For 10 crystals of four elements, the formation energy and maximum zone-centre phonon frequency without LO shift were calculated with PET-OMat-S+D3(BJ) using UPET 0.3.1. The results are given below.

| crystal | formation energy (eV/atom) | max. phonon at Γ, no LO shift (cm⁻¹) |
|---|---|---|
| AlB5As3N3 (C2) | -0.159 | 1268.1 |
| Al2In4SbAs5 (Cm) | -0.172 | 324.5 |
| GaIn2As2P (I-4m2) | -0.201 | 312.0 |
| InBi2SbTe6 (Cm) | -0.201 | 148.8 |
| ZnPbNCl (P3m1) | -0.294 | 701.0 |
| MgZnCd2Te4 (P3m1) | -0.461 | 275.6 |
| ZnBeTeSe (P3m1) | -0.503 | 520.4 |
| MgInSe2I (P2/m) | -0.689 | 302.8 |
| Mo2TeSeS2 (Cm) | -0.729 | 432.0 |
| ZrSn2Se2S4 (P3m1) | -0.832 | 345.7 |

Of the crystals listed, AlB5As3N3 has the highest formation energy (-0.159 eV/atom) and ZrSn2Se2S4 the lowest formation energy (-0.832 eV/atom). In these data, the formation energy gives no clear indication of the maximum zone-centre phonon frequency without LO shift. Crystals that contain selenium, 4 in number, average a formation energy of -0.688 eV/atom. The rest average -0.248 eV/atom.